We calculated the change in volume per atom, distance to the site's neighbours, maximum atomic spin moment and substitution energy of 13 point defects in crystals that contain phosphorus using PBEsol as implemented in the unnamed code, and the results are collected in the following table.

| crystal | crystal structure | defect | change in volume (%) | mean distance to neighbours (Å) | max. spin moment of an atom (μB) | substitution energy (eV) |
|---|---|---|---|---|---|---|
| SrHfP2 | R-3m | Eu-doped, cell of 28 atoms | -1.047 | 2.914 | 6.5 | -0.587 |
| CaFeP2O7 | P-1 | Si-doped, cell of 44 atoms | 0.393 | 1.636 | 3.5 | -1.342 |
| Al4SbP3 | R3m | Fe-doped, cell of 32 atoms | -1.040 | 2.323 | 2.9 | 1.993 |
| Cr5P4I4 | P3m1 | Br-doped, cell of 26 atoms | -0.285 | 2.588 | 2.5 | -0.554 |
| CdSiP2 | I-42d | V-doped, cell of 40 atoms | -0.923 | 2.393 | 2.1 | 0.983 |
| CsMn2P2 | I4/mmm | Ba-doped, cell of 25 atoms | -3.761 | 3.733 | 1.7 | -1.078 |
| BaMn2P2 | I4/mmm | Se-doped, cell of 25 atoms | 0.663 | 2.343 | 1.4 | 0.346 |
| ZnSnP2 | I-42d | W-doped, cell of 32 atoms | -1.232 | 2.342 | 0.8 | 2.003 |
| FeP | Pnma | Te-doped, +4.5% biaxial strain in the (001) plane, cell of 32 atoms | 1.289 | 2.460 | 0.8 | 1.969 |
| MgSiP2 | I-42d | Ge-doped, cell of 40 atoms | 0.941 | 2.360 | 0.2 | 1.888 |
| Ag5PS4Cl2 | Amm2 | Br-doped, cell of 36 atoms | 1.719 | 2.677 | 0.2 | 0.766 |
| PH4F | P6_3mc | S-doped, cell of 36 atoms | 5.346 | 1.388 | 0.1 | 4.834 |
| YPO4 | I4_1/amd | F-doped, cell of 36 atoms | 1.768 | 2.130 | 0.1 | 2.185 |

The change in volume per atom tends to decrease as the maximum atomic spin moment increases, so that crystals whose maximum atomic spin moment is larger mostly show a smaller change in volume per atom. Not all pairs follow the trend. For Si-doped CaFeP2O7, the maximum atomic spin moment is larger than for W-doped ZnSnP2 (3.5 μB against 0.8 μB), while the change in volume per atom of Si-doped CaFeP2O7 (0.393 %) is larger than that of W-doped ZnSnP2 (-1.232 %).

The defects are neutral. Their energies refer to the exchange of atoms with the pure elements.